Crystals that contain tungsten, mean nearest-neighbour distance, density and formation energy

This entry collects mean nearest-neighbour distance, density and formation energy of 10 crystals that contain tungsten. We calculated everything with r2SCAN, using the unnamed plane-wave code. The column for mean atomic mass is just taken from the formula, no calculation involved.

```json
[
  {"crystal": "MgMnW2O8 (P2)", "mean nearest-neighbour distance (Å)": 1.8786, "mean atomic mass (u)": 47.9, "density (g/cm³)": 7.12, "formation energy (eV/atom)": -2.480},
  {"crystal": "TaWMo (P3m1)", "mean nearest-neighbour distance (Å)": 2.7546, "mean atomic mass (u)": 153.6, "density (g/cm³)": 15.56, "formation energy (eV/atom)": -0.099},
  {"crystal": "Na4WMoO8 (F-43m)", "mean nearest-neighbour distance (Å)": 1.9496, "mean atomic mass (u)": 35.7, "density (g/cm³)": 4.44, "formation energy (eV/atom)": -2.289},
  {"crystal": "IrWO4 (I4_1md)", "mean nearest-neighbour distance (Å)": 1.9593, "mean atomic mass (u)": 73.3, "density (g/cm³)": 11.01, "formation energy (eV/atom)": -1.522},
  {"crystal": "VWN2 (Imm2)", "mean nearest-neighbour distance (Å)": 2.1122, "mean atomic mass (u)": 65.7, "density (g/cm³)": 11.65, "formation energy (eV/atom)": -0.859},
  {"crystal": "TaW2Mo2C5 (P-6m2)", "mean nearest-neighbour distance (Å)": 2.1943, "mean atomic mass (u)": 80.1, "density (g/cm³)": 12.56, "formation energy (eV/atom)": -0.241},
  {"crystal": "W2Mo3N5 (P-6m2)", "mean nearest-neighbour distance (Å)": 2.1660, "mean atomic mass (u)": 72.6, "density (g/cm³)": 11.89, "formation energy (eV/atom)": -0.317},
  {"crystal": "TiCuW (P4/nmm)", "mean nearest-neighbour distance (Å)": 2.6315, "mean atomic mass (u)": 98.4, "density (g/cm³)": 11.21, "formation energy (eV/atom)": -0.131},
  {"crystal": "RuWGe2 (Heusler)", "mean nearest-neighbour distance (Å)": 2.6553, "mean atomic mass (u)": 107.5, "density (g/cm³)": 12.39, "formation energy (eV/atom)": 0.269},
  {"crystal": "Al2W2S5O3 (Imm2)", "mean nearest-neighbour distance (Å)": 2.0453, "mean atomic mass (u)": 52.5, "density (g/cm³)": 5.67, "formation energy (eV/atom)": -1.355}
]
```

Roughly speaking, mean nearest-neighbour distance follows formation energy: a higher formation energy mostly goes with a larger mean nearest-neighbour distance. Not every pair follows it. For RuWGe2 the formation energy is 0.269 eV/atom and for TaWMo it is -0.099 eV/atom, but the mean nearest-neighbour distance of RuWGe2 (2.6553 Å) is smaller than that of TaWMo (2.7546 Å). TaWMo comes out with the largest mean nearest-neighbour distance, 2.7546 Å. The smallest mean nearest-neighbour distance belongs to MgMnW2O8, at 1.8786 Å.